Calculations with BLYP in VASP gave the Fermi velocity and density of states near the Fermi level shown here. The table contains 11 crystals that contain aluminium. The crystal structures had been relaxed with PBEsol before these calculations. Unlike the other columns, the mean atomic mass is fixed by the formula.

| crystal | structure | mean Fermi velocity (×10⁵ m/s) | mean atomic mass (u) | DOS within 0.2 eV of the Fermi level (states/eV per atom) |
|---|---|---|---|---|
| Al2RhRu | P4/mmm | 5.82 | 64.5 | 0.376 |
| AlRe3 | R-3m | 4.65 | 146.4 | 0.754 |
| AlW3 | R-3m | 4.63 | 144.6 | 0.682 |
| Nb3Al | R-3m | 4.54 | 76.4 | 0.812 |
| Ta3Al | R-3m | 4.50 | 142.5 | 0.827 |
| AlMo3 | R-3m | 4.34 | 78.7 | 0.838 |
| Ti2AlRh | P4/mmm | 3.29 | 56.4 | 1.093 |
| AlAuTe2 | P3m1 | 3.01 | 119.8 | 0.260 |
| Ti2AlCu | P4/mmm | 2.98 | 46.6 | 1.133 |
| Ti2AlRu | P4/mmm | 2.64 | 55.9 | 0.921 |
| Ti2AlCo | P4/mmm | 2.53 | 45.4 | 1.269 |

Al2RhRu has the highest Fermi velocity, with 5.82 ×10⁵ m/s. Ti2AlCo has the lowest, with 2.53 ×10⁵ m/s. A higher Fermi velocity tends to go with a lower density of states near the Fermi level. The rule does not hold for every pair.

Nb3Al and AlAuTe2 go against this tendency. Nb3Al has the higher Fermi velocity of the two (4.54 ×10⁵ m/s against 3.01 ×10⁵ m/s). Yet its density of states near the Fermi level is higher (0.812 states/eV per atom against 0.260 states/eV per atom). Split the table by whether the crystals contain titanium. The 4 that do have a mean Fermi velocity of 2.86 ×10⁵ m/s. The others average 4.50 ×10⁵ m/s.